Table of band gaps for crystals that contain oxygen

We calculated the band gaps of 13 crystals that contain oxygen with HSE06 in VASP 6.6.1, and the table summarizes the results. The crystal structures had been relaxed with PBE before these calculations. The mean atomic mass in the table is not a result of the calculations. It follows directly from the formula.

\begin{tabular}{lrrr}
\hline
crystal & structure & mean atomic mass (u) & band gap (eV) \\
\hline
MgO & P6\_3/mmc & 20.2 & 4.868 \\
MgO & zinc blende & 20.2 & 5.064 \\
Mg3ZnO4 & P3m1 & 25.3 & 3.733 \\
Li5TaO5 & C2/m & 26.9 & 5.234 \\
ZrTiO4 & P-4m2 & 33.8 & 3.839 \\
Ca2TiSnO6 & P4/mmm & 34.3 & 4.434 \\
LaYGa2O6 & P4/mmm & 46.3 & 4.423 \\
Ba2ZrTiO6 & Pmm2 & 51.0 & 3.837 \\
HfSnO4 & P-4m2 & 60.2 & 3.119 \\
PbTiO3 & I4/m & 60.6 & 3.655 \\
SrHfO3 & Imma & 62.8 & 5.499 \\
ZrHf3O8 & P1 & 62.9 & 5.454 \\
Sr2HfPbO6 & Fm-3m & 65.7 & 3.850 \\
\hline
\end{tabular}

Looking at the band gap column, the largest value is 5.499 eV for SrHfO3 and the smallest is 3.119 eV for HfSnO4. We see no clear trend connecting the band gap to the mean atomic mass here.